# A table of volume per atom, longitudinal speed of sound and transverse speed of sound for crystals that contain lead

I calculated the volume per atom, longitudinal speed of sound and transverse speed of sound of 15 crystals that contain lead with PBEsol, using the unnamed code, and the values are collected below.

| crystal | volume per atom (Å³) | longitudinal speed of sound (km/s) | transverse speed of sound (km/s) |
|---|---|---|---|
| CdPbSeS (P4/mmm) | 24.2 | 3.7 | 1.976 |
| Si11Pb (P3m1) | 21.3 | 6.4 | 3.522 |
| Na2PbO2 (P2_12_12_1) | 16.7 | 3.2 | 1.915 |
| PbS (rock salt) | 25.7 | 3.7 | 2.070 |
| WPbO4 (I4_1/a) | 14.8 | 3.6 | 1.732 |
| RbPbI3 (Cmcm) | 42.5 | 2.1 | 1.099 |
| Pb5Br8Cl2 (P4/n) | 29.4 | 2.8 | 1.424 |
| ZrTiPb2O6 (Cm) | 13.6 | 4.5 | 2.002 |
| Sn3PbS4 (Pm-3m) | 24.2 | 4.2 | 2.329 |
| Pb2TeSe (Pmmm) | 30.9 | 3.2 | 1.832 |
| TiFePb2O6 (P4/mmm) | 11.6 | 5.8 | 3.214 |
| Pb2SeS (P2/m) | 27.0 | 3.5 | 1.972 |
| ThPb (R-3m) | 29.1 | 3.0 | 1.623 |
| HfTiPb2N4 (Cm) | 16.6 | 3.9 | 2.027 |
| Nb3SnPb2O9 (P-3m1) | 13.1 | 5.5 | 2.112 |

Of all entries, RbPbI3 shows the largest volume per atom, at 42.5 Å³, while the smallest volume per atom belongs to TiFePb2O6, at 11.6 Å³. In general, where the volume per atom is larger, the longitudinal speed of sound tends to be lower. Compared with Na2PbO2, PbS has a larger volume per atom (25.7 Å³ against 16.7 Å³) and still a longitudinal speed of sound that is higher (3.7 km/s against 3.2 km/s). Sn3PbS4 and WPbO4 are a further exception: Sn3PbS4 has the larger volume per atom (24.2 Å³ against 14.8 Å³), yet its longitudinal speed of sound is higher than that of WPbO4 (4.2 km/s against 3.6 km/s).

I cannot tell from calculations of this kind whether all of these crystals can be made, and some exist only on paper.